We calculated the outward shift of the neighbours, defect formation energy and density of states near the Fermi level of 10 point defects in crystals that contain silicon with PBEsol in the unnamed plane-wave code, and the table collects the results.

```
crystal     crystal structure                                                      defect  mean outward shift of neighbours (Å)  defect formation energy (eV)  DOS within 0.4 eV of the Fermi level (states/eV per atom)
CeCo2Si2               I4/mmm                         Co-on-Ce antisite, cell of 25 atoms                                 -0.01                         3.629                                                        1.2
ZrTiCoSi2               I-4m2                         Co-on-Si antisite, cell of 25 atoms                                 -0.06                        -0.285                                                        0.8
NiRuSi                     Pm           Si-on-Ru antisite (site 1 of 4), cell of 24 atoms                                 -0.01                         0.221                                                        0.6
NbPt2Si3               Pmc2_1  Si vacancy (next to 1 Nb, 5 Pt and 2 Si), cell of 23 atoms                                  0.00                         3.112                                                        0.4
Ti2Si3Ge                 C222           Ge-on-Ti antisite (site 1 of 3), cell of 24 atoms                                  0.10                         4.116                                                        0.4
Pt4Si3Ge                   Pm           Si-on-Pt antisite (site 4 of 4), cell of 32 atoms                                  0.00                         2.825                                                        0.3
NiPd2PtSi4                 Pm           Pd-on-Pt antisite (site 2 of 2), cell of 32 atoms                                 -0.01                         0.249                                                        0.3
TaWSi4                   Cmmm                          Si-on-W antisite, cell of 36 atoms                                  0.05                         3.727                                                        0.2
Si2Ge3Sn                 P3m1                         Ge-on-Sn antisite, cell of 24 atoms                                 -0.12                        -0.268                                                        0.1
Si2Ge7Sn                  R3m                         Ge-on-Sn antisite, cell of 40 atoms                                 -0.13                        -0.339                                                        0.1
```

The defect formation energy and the outward shift of the neighbours tend to rise together: a higher defect formation energy usually means a larger outward shift of the neighbours. The tendency does not hold for the Co-on-Ce antisite in CeCo2Si2 and the Si-on-Pt antisite in Pt4Si3Ge. Although the Co-on-Ce antisite in CeCo2Si2 has the higher defect formation energy, 3.629 eV compared with 2.825 eV, its outward shift of the neighbours of -0.01 Å is smaller than the 0.00 Å of the Si-on-Pt antisite in Pt4Si3Ge. Among these crystals, the Ge-on-Sn antisite in Si2Ge7Sn has the lowest defect formation energy, -0.339 eV, while that of the Ge-on-Ti antisite in Ti2Si3Ge is highest, 4.116 eV.

The defects considered are neutral. Atoms removed or added are exchanged with the pure elements.